The table lists band gaps for 8 crystals that contain selenium, calculated with LAK in VASP 6.6.1. Prior to these runs, each structure was relaxed with LDA. The column of mean atomic mass needs no calculation, since the formula fixes it.

| crystal | mean atomic mass (u) | band gap (eV) |
|---|---|---|
| BeSe (zinc blende) | 44 | 3.438 |
| CsRb3WSeO6 (P3) | 62 | 3.007 |
| Zn3Cd2Se2S3 (R3m) | 68 | 2.140 |
| Sn4SeS7 (R3m) | 65 | 1.515 |
| Pb4Te3Se (R-3m) | 161 | 1.026 |
| Pb2SeS (C2/m) | 131 | 0.856 |
| Bi3SbTe5Se (Cm) | 147 | 0.296 |
| NiSe (NiAs type) | 69 | 0.000 |

Broadly, a crystal with a larger band gap has a lower mean atomic mass. Compared with NiSe, Pb4Te3Se has a larger band gap (1.026 eV, 0.000 eV) and still a higher mean atomic mass (161 u, 69 u). With 3.438 eV, BeSe tops the table in band gap. At the bottom is NiSe, with 0.000 eV.